Calculated Young's modulus and transverse speed of sound of crystals of space group Cm

Calculations with Stillinger-Weber, run in LAMMPS 22 Jul 2025, provide the Young's modulus and transverse speed of sound of the 9 crystals of space group Cm below. The mean atomic mass listed here derives from the formula and needs no calculation.

```
crystal,Young's modulus (GPa),mean atomic mass (u),transverse speed of sound (km/s)
ZnCd4Se4S,83.30,86.3,2.4
Zn2Cd3HgSe6,73.69,95.2,2.2
Zn3HgTe2Se2,68.83,101.2,2.0
ZnCdHg4S6,69.50,97.7,2.0
Cd5HgTe5S,54.47,119.4,1.8
ZnCdHg4Se6,58.87,121.2,1.7
Hg2SeS,57.05,128.1,1.6
ZnCdHg4Te3Se3,50.77,133.3,1.6
ZnCdHg4Te6,43.50,145.5,1.5
```

The mean atomic mass and the transverse speed of sound mostly run in opposite directions: a higher mean atomic mass usually comes with a lower transverse speed of sound. Of all entries, ZnCd4Se4S has the highest transverse speed of sound (2.4 km/s) and ZnCdHg4Te6 the lowest transverse speed of sound (1.5 km/s). In the series ZnCdHg4S6 2.0 km/s, ZnCdHg4Se6 1.7 km/s, ZnCdHg4Te6 1.5 km/s, one element moves down its group of the periodic table, and the transverse speed of sound falls at each step.